# Computed formation energy, elastic constant C11, transverse speed of sound and elastic constant C12, crystals of space group R32 that contain oxygen

For each of 10 crystals of space group R32 that contain oxygen, the formation energy, elastic constant C11, transverse speed of sound and elastic constant C12 were calculated with MACE-MPA-0+D3(BJ) using MACE 0.3.16 and are given in the table below.

```
crystal    formation energy (eV/atom)  C11 (GPa)  transverse speed of sound (km/s)  C12 (GPa)
CdSnO3                          -1.63     236.69                               2.6     142.77
YInO3                           -2.75     247.97                               3.0     132.77
YGaO3                           -2.80     270.24                               3.3     133.91
SrTi2B2O7                       -2.81      92.80                               2.2      63.95
ScGaO3                          -2.88     315.79                               4.0     147.65
LuGaO3                          -2.92     306.38                               3.0     152.02
YAlO3                           -3.33     317.75                               4.1     145.22
MgHfO3                          -3.40     269.29                               3.3     115.49
LuScO3                          -3.83     301.87                               3.4     144.85
LuYO3                           -3.83     270.45                               3.1     134.60
```

Of all entries, LuGaO3 has the highest elastic constant C12 (152.02 GPa). The lowest belongs to SrTi2B2O7 (63.95 GPa). Sorting by elastic constant C12 shows a tendency: a higher elastic constant C12 is usually paired with a higher elastic constant C11. CdSnO3 departs from the tendency relative to YGaO3: a higher elastic constant C12 (142.77 GPa against 133.91 GPa) with a lower elastic constant C11 (236.69 GPa against 270.24 GPa). Another deviation occurs between LuGaO3 and YAlO3. The elastic constant C12 is higher for LuGaO3 (152.02 GPa) than for YAlO3 (145.22 GPa), whereas the elastic constant C11 is lower for LuGaO3 (306.38 GPa) than for YAlO3 (317.75 GPa). The elastic constant C12 decreases steadily down the group in the series YAlO3 145.22 GPa, YGaO3 133.91 GPa, YInO3 132.77 GPa.